For 10 crystals of three elements, the table gives the formation energy, mean nearest-neighbour distance, minimum optical phonon frequency and maximum zone-centre phonon frequency without LO shift as calculated with MACE-MPA-0 in MACE.

| crystal | formation energy (eV/atom) | mean nearest-neighbour distance (Å) | min. optical phonon at Γ (cm⁻¹) | max. phonon at Γ, no LO shift (cm⁻¹) |
|---|---|---|---|---|
| Mg3B2S6 (Pnnm) | -0.9521 | 2.0293 | 68.64 | 792.11 |
| Sr2SiO4 (I4/mmm) | -2.9495 | 2.0562 | 140.91 | 578.85 |
| InAgO (P4_222) | -0.3693 | 2.1526 | -80.17 | 502.60 |
| ZrTa7C8 (I4/mmm) | -0.6874 | 2.2322 | 105.64 | 652.45 |
| SnPb3O4 (I4mm) | -1.3112 | 2.2855 | 52.11 | 440.67 |
| IrRuSi2 (Pmn2_1) | -0.6778 | 2.4415 | 86.44 | 422.48 |
| Fe9NiSn2 (Cmmm) | 0.1061 | 2.5721 | 58.78 | 234.21 |
| Fe2Ni3Pt3 (C2/m) | -0.0980 | 2.5758 | 58.58 | 265.59 |
| TiNbMo2 (P2/m) | -0.0878 | 2.7271 | 163.20 | 258.84 |
| CdFe2Hg (Heusler) | 0.4821 | 2.7798 | 78.28 | 171.73 |

Across the table, the mean nearest-neighbour distance gives no clear indication of the minimum optical phonon frequency. The minimum optical phonon frequency ranges from -80.17 cm⁻¹ for InAgO to 163.20 cm⁻¹ for TiNbMo2. In the table, imaginary frequencies appear with a negative sign. Such a mode means that the structure is not stable as given.